Density of states near the Fermi level and work function for a set of sheets that contain titanium

The table below lists the density of states near the Fermi level and work function of 9 sheets that contain titanium, as calculated with r2SCAN+rVV10 in VASP. Relaxation of the crystal structures was carried out in advance with PBE+D3(BJ).

```
crystal,form,DOS within 0.2 eV of the Fermi level (states/eV per atom),work function (eV)
TiBr3,2 layers,0.73,5.2
TiTaTe2S2,single layer,0.56,4.8
TiTe2,4 layers,0.41,5.0
TiSe2,3 layers,0.22,5.5
TiSnSe4,2 layers,0.20,5.9
TiSeS,4 layers,0.20,5.6
TiSnSe2S2,2 layers,0.18,6.1
TiSn2Se6,2 layers,0.15,5.9
TiS2,4 layers,0.09,6.0
```

The table shows a broad inverse tendency: where the density of states near the Fermi level is higher, the work function is usually smaller. One departure concerns TiBr3 and TiTaTe2S2. With a density of states near the Fermi level of 0.73 states/eV per atom, TiBr3 exceeds TiTaTe2S2 (0.56 states/eV per atom), while its work function, at 5.2 eV, is larger than that of TiTaTe2S2, at 4.8 eV.